Calculated estimated Vickers hardness, Poisson's ratio, transverse speed of sound and longitudinal speed of sound of crystals of two elements

The table lists the calculated estimated Vickers hardness, Poisson's ratio, transverse speed of sound and longitudinal speed of sound of 6 crystals of two elements. All values were obtained with MEAM in LAMMPS.

| crystal | estimated Vickers hardness (GPa) | Poisson's ratio | transverse speed of sound (km/s) | longitudinal speed of sound (km/s) |
|---|---|---|---|---|
| Si7C (P-43m) | 10 | 0.25 | 5.17 | 8.932 |
| Si5C3 (P-43m) | 13 | 0.26 | 5.47 | 9.607 |
| AlN (zinc blende) | 10 | 0.37 | 4.52 | 10.007 |
| AlN (wurtzite) | 11 | 0.36 | 4.64 | 10.059 |
| SiC (zinc blende) | 20 | 0.26 | 6.39 | 11.227 |
| SiC (wurtzite) | 22 | 0.24 | 6.72 | 11.470 |

In general, a higher estimated Vickers hardness is accompanied by a higher longitudinal speed of sound. Counter to this tendency, the longitudinal speed of sound of Si5C3 (9.607 km/s) is lower than that of AlN (zinc blende) (10.007 km/s), even though the estimated Vickers hardness of Si5C3 is higher (13 GPa vs 10 GPa). With 11.470 km/s, SiC (wurtzite) has the highest longitudinal speed of sound of all crystals in the table, whereas the longitudinal speed of sound of Si7C is lowest, at 8.932 km/s.